### Data on surface energy and mean nearest-neighbour distance for films that contain magnesium

For each of 8 films that contain magnesium, the table gives surface energy and mean nearest-neighbour distance. The values come from calculations with rigid-ion Morse, carried out in LAMMPS.

\begin{tabular}{lrrrr}
\hline
crystal & crystal structure & film & surface energy (J/m²) & mean nearest-neighbour distance (Å) \\
\hline
Mg3Zn2O5(001) & Immm & 15.0 Å & 1.992 & 2.0670 \\
Mg4ZnO5(110) & I4/m & 4.7 Å & 1.683 & 2.0210 \\
MgZr2O5(001) & Cmcm & 10.4 Å & 2.520 & 2.0135 \\
Mg2SnO4(010) & Pbam & 9.8 Å & 1.220 & 1.9702 \\
MgO(110) & zinc blende & 8.0 Å & 1.278 & 1.9457 \\
MgCoO2(100) & Pmn2\_1 & 6.6 Å & 1.238 & 1.9415 \\
Mg2ZnO3(10-10) & P-3m1 & 5.1 Å & 2.284 & 1.9277 \\
MgGeO3(100) & Pnma & 7.7 Å & 1.886 & 1.8581 \\
\hline
\end{tabular}

The surface energy is highest for MgZr2O5(001) (2.520 J/m²) and lowest for Mg2SnO4(010) (1.220 J/m²). Between surface energy and mean nearest-neighbour distance there is no evident correlation here.